### Table of shear modulus and bulk modulus for crystals of space group Pmm2

The following table holds calculated values of the shear modulus and bulk modulus for 18 crystals of space group Pmm2. The calculations were done with MACE-MPA-0 in MACE 0.3.16. The column with the mean atomic mass is given by the formula alone and is not a calculated result.

```
crystal       mean atomic mass (u)  shear modulus (GPa)  bulk modulus (GPa)
Rh5Re3                       134.1                144.2              317.83
Ge2SnPb3C2                   113.7                 18.5               59.41
Ti2PdPt                       99.3                 39.8              167.54
CrFeNiPt                      90.4                 87.0              168.74
TaReMo2P4                     85.4                123.2              261.47
TaWMo2P4                      85.1                137.2              242.55
AlIn3Sb2P2                    84.6                 21.9               53.25
CoNi6Pt                       75.8                 85.4              213.03
Fe2CoNi4Pt                    75.1                 99.2              207.40
Al2InBSb2AsP                  66.1                 25.2               63.17
TaCrN2                        65.2                145.3              274.58
Co6NiRh                       64.4                 94.1              205.61
TiTa2NbSi8                    60.6                 99.4              166.29
MnCo7                         58.4                 84.9              144.70
Fe3Co5                        57.8                 79.4              201.80
CrFeCoNi                      56.4                 91.7              172.23
TiNbN2                        42.2                143.3              330.81
NaLaTi2O6                     35.4                 72.2              143.93
```

Where the bulk modulus is higher, the shear modulus is mostly higher too. This does not hold for CoNi6Pt and TiTa2NbSi8. The bulk modulus of CoNi6Pt is higher (213.03 GPa against 166.29 GPa), but its shear modulus is lower, at 85.4 GPa against 99.4 GPa. For the 4 crystals that contain tantalum, the mean shear modulus is 126.3 GPa. For the remaining ones, it is 77.6 GPa. The shear modulus is highest for TaCrN2 (145.3 GPa) and lowest for Ge2SnPb3C2 (18.5 GPa). Similar values of bulk modulus, 167.54 GPa for Ti2PdPt and 166.29 GPa for TiTa2NbSi8, go here with clearly different shear moduli: 39.8 GPa and 99.4 GPa.